Point defects in crystals that contain silicon: maximum gap near the Fermi level and maximum atomic spin moment

This entry holds the maximum gap near the Fermi level and maximum atomic spin moment of 11 point defects in crystals that contain silicon, as calculated with HSE06 in VASP. These calculations start from structures relaxed earlier with PBEsol.

| crystal | crystal structure | defect | max. gap near the Fermi level (eV) | max. spin moment of an atom (μB) |
|---|---|---|---|---|
| Mg2SiO4 | Imma | Mg vacancy (site 2 of 3), cell of 27 atoms | 4.7 | 0.7 |
| LiInSi2O6 | C2/c | Al-doped, cell of 40 atoms | 4.5 | 0.6 |
| Hf2SiGeO8 | I-4 | Hf vacancy (site 1 of 2), cell of 23 atoms | 4.4 | 0.4 |
| ZnSiO3 | Ibam | 12.5% In | 4.0 | 0.4 |
| Si3N4 | P31c | N vacancy (site 4 of 4), cell of 27 atoms | 3.5 | 0.1 |
| Ni2SiO4 | spinel | 25% Ga | 3.4 | 1.7 |
| SiO2 | C2 | 12.5% Sb | 3.3 | 0.4 |
| Si3Ge3N8 | Pm | 6.25% Se | 1.8 | 0.3 |
| SiGeSn2C4 | P-4m2 | In-doped, cell of 32 atoms | 1.3 | 0.1 |
| SiC3 | P-4m2 | C vacancy (next to 2 C and 2 Si), +1% biaxial strain in the (001) plane, cell of 31 atoms | 0.7 | 0.0 |
| SiGe | P3m1 | P-doped, cell of 36 atoms | 0.5 | 0.0 |

Taking the 6 crystals that contain oxygen separately, their mean maximum atomic spin moment comes to 0.7 μB, while the others average 0.1 μB. Broadly, a larger maximum gap near the Fermi level comes with a larger maximum atomic spin moment in this table, although the pattern is not strict.

The Hf vacancy in Hf2SiGeO8 and Ni2SiO4 with 25% Ga go against this tendency. The Hf vacancy in Hf2SiGeO8 has the larger maximum gap near the Fermi level (4.4 eV against 3.4 eV), yet its maximum atomic spin moment is smaller (0.4 μB against 1.7 μB). The N vacancy in Si3N4 and SiO2 with 12.5% Sb form another exception: the N vacancy in Si3N4 has the larger maximum gap near the Fermi level (3.5 eV against 3.3 eV), yet its maximum atomic spin moment, 0.1 μB, is smaller than the 0.4 μB of SiO2 with 12.5% Sb.